The table gives the maximum shift of a host atom, defect formation energy and outward shift of the neighbours calculated for 11 tungsten vacancies in crystals that contain selenium. The calculations were performed with UPET 0.3.1 at the PET-OMat-S+D3(BJ) level.

```json
[
  {"crystal": "WTeSe", "crystal structure": "P-6m2", "defect": "W vacancy (next to 6 Te), cell of 23 atoms", "max. shift of a host atom (Å)": 0.286, "defect formation energy (eV)": 1.9, "mean outward shift of neighbours (Å)": -0.08},
  {"crystal": "WSe2", "crystal structure": "P6_3/mmc", "defect": "W vacancy, −4.5% biaxial strain in the (0001) plane, cell of 23 atoms", "max. shift of a host atom (Å)": 0.073, "defect formation energy (eV)": 2.6, "mean outward shift of neighbours (Å)": -0.07},
  {"crystal": "W2Se3S", "crystal structure": "P3m1", "defect": "W vacancy (next to 6 Se), cell of 23 atoms", "max. shift of a host atom (Å)": 0.063, "defect formation energy (eV)": 4.4, "mean outward shift of neighbours (Å)": -0.05},
  {"crystal": "W4TeSe7", "crystal structure": "P3m1", "defect": "W vacancy (site 2 of 4), cell of 35 atoms", "max. shift of a host atom (Å)": 0.063, "defect formation energy (eV)": 4.3, "mean outward shift of neighbours (Å)": -0.05},
  {"crystal": "W2SeS3", "crystal structure": "R3m", "defect": "W vacancy (next to 3 S and 3 Se), cell of 23 atoms", "max. shift of a host atom (Å)": 0.185, "defect formation energy (eV)": 5.1, "mean outward shift of neighbours (Å)": -0.04},
  {"crystal": "W3MoTe4Se4", "crystal structure": "Cm", "defect": "W vacancy (next to 5 Se and 1 Te), cell of 23 atoms", "max. shift of a host atom (Å)": 0.245, "defect formation energy (eV)": 3.9, "mean outward shift of neighbours (Å)": -0.03},
  {"crystal": "W3MoSe6S2", "crystal structure": "Pm", "defect": "W vacancy (site 1 of 3), cell of 23 atoms", "max. shift of a host atom (Å)": 0.234, "defect formation energy (eV)": 4.9, "mean outward shift of neighbours (Å)": -0.03},
  {"crystal": "WMoTeSe3", "crystal structure": "P3m1", "defect": "W vacancy, cell of 23 atoms", "max. shift of a host atom (Å)": 0.072, "defect formation energy (eV)": 4.3, "mean outward shift of neighbours (Å)": -0.03},
  {"crystal": "W4Se7S", "crystal structure": "P3m1", "defect": "W vacancy (site 3 of 4), cell of 35 atoms", "max. shift of a host atom (Å)": 0.173, "defect formation energy (eV)": 4.8, "mean outward shift of neighbours (Å)": -0.01},
  {"crystal": "W2Mo3Se7S3", "crystal structure": "Cm", "defect": "W vacancy (next to 3 S and 3 Se), cell of 29 atoms", "max. shift of a host atom (Å)": 0.234, "defect formation energy (eV)": 5.2, "mean outward shift of neighbours (Å)": -0.01},
  {"crystal": "W2Mo2Se3S5", "crystal structure": "P3m1", "defect": "W vacancy (next to 6 S), cell of 35 atoms", "max. shift of a host atom (Å)": 0.171, "defect formation energy (eV)": 5.7, "mean outward shift of neighbours (Å)": 0.01}
]
```

The defect formation energy ranges from 1.9 eV for the W vacancy in WTeSe to 5.7 eV for the W vacancy in W2Mo2Se3S5. A tendency for the defect formation energy to be higher in crystals whose outward shift of the neighbours is larger can be seen in the table. An exception is found for the W vacancy in W3MoTe4Se4 and the W vacancy in W2Se3S. The outward shift of the neighbours of the W vacancy in W3MoTe4Se4 is larger (-0.03 Å against -0.05 Å), yet its defect formation energy is lower (3.9 eV against 4.4 eV). All defects are neutral, and their energies refer to atoms exchanged with the pure elements.